Crystals of space group I4mm: calculated minimum direct gaps

I ran MS2 calculations in VASP 6.6.1 for 10 crystals of space group I4mm, and the table gives the resulting minimum direct gaps. The crystal structures had been relaxed with PBEsol before these calculations. The mean atomic mass was derived from the formula rather than from the runs.

| crystal | mean atomic mass (u) | minimum direct gap (eV) |
|---|---|---|
| Sc3AlInN5 | 34.67 | 0.681 |
| Sr3ScNbO7 | 42.73 | 0.783 |
| Sr3NbAlO7 | 41.23 | 0.820 |
| Sr3NbGaO7 | 44.79 | 1.227 |
| BaSn2PbO6 | 67.79 | 1.586 |
| Ca4SbAsO | 53.28 | 1.588 |
| Ca4SbPO | 47.01 | 1.601 |
| HfTiSn2O6 | 55.98 | 2.183 |
| BaTi2PbO6 | 53.63 | 2.414 |
| Sr3HfTiO7 | 50.10 | 2.518 |

- Sr3HfTiO7 had the largest minimum direct gap in the table (2.518 eV), and Sc3AlInN5 had the smallest minimum direct gap (0.681 eV).
- Crystals with a larger minimum direct gap mostly had a higher mean atomic mass as well.
- Sr3HfTiO7 and BaSn2PbO6 did not fit this. The minimum direct gap of Sr3HfTiO7 was larger (2.518 eV against 1.586 eV), but its mean atomic mass was lower, 50.10 u against 67.79 u.
- The 3 crystals that contain titanium had a mean minimum direct gap of 2.372 eV, against 1.184 eV for the rest.

Some of these crystals exist only on paper, and calculations like these did not tell whether all of them can be made.